## Table of calculated effective hole mass and minimum direct gap: crystals of four elements

This memo collects calculated effective hole mass and minimum direct gap for 12 crystals of four elements. The calculations were run with PBEsol in VASP. The calculations were performed on crystal structures previously relaxed with PBE. Unlike the other columns, the mean atomic mass comes from the formula alone, not from the calculations.

| crystal | structure | hole mass (mₑ) | minimum direct gap (eV) | mean atomic mass (u) |
|---|---|---|---|---|
| Al4SbAsP2 | Cm | 0.246 | 0.838 | 45.82 |
| SnPb4SeS4 | I4mm | 0.271 | 0.332 | 115.47 |
| Ca2TaBiO6 | I4/m | 0.478 | 2.456 | 56.61 |
| YSc2GaN4 | R3m | 0.633 | 1.427 | 38.07 |
| MgV2GeO8 | Amm2 | 1.643 | 0.736 | 27.23 |
| NaZr2HO5 | Cm | 1.648 | 3.201 | 31.83 |
| Li4SiGeS6 | Cm | 1.821 | 2.393 | 26.74 |
| Li2TaNbO6 | R-3 | 1.843 | 2.891 | 38.37 |
| Li2ZrWO6 | R3 | 2.215 | 3.077 | 38.49 |
| HfSi2SnO8 | I-4m2 | 2.337 | 2.531 | 40.11 |
| Zr3Hf3Ti2O16 | C2 | 3.284 | 3.372 | 48.37 |
| HfPbO2F2 | R3m | 3.304 | 3.491 | 75.95 |

Of the crystals in the table, HfPbO2F2 has the largest minimum direct gap, at 3.491 eV, and SnPb4SeS4 has the smallest, at 0.332 eV. The minimum direct gap and the effective hole mass mostly move in the same direction. A crystal with a larger minimum direct gap usually also has a larger effective hole mass. Comparing NaZr2HO5 with HfSi2SnO8 shows an exception. The minimum direct gap of NaZr2HO5 is larger (3.201 eV against 2.531 eV), while its effective hole mass is smaller (1.648 mₑ against 2.337 mₑ). Of the crystals in the table, 8 contain oxygen. Their mean minimum direct gap is 2.719 eV, while the remaining crystals average 1.248 eV.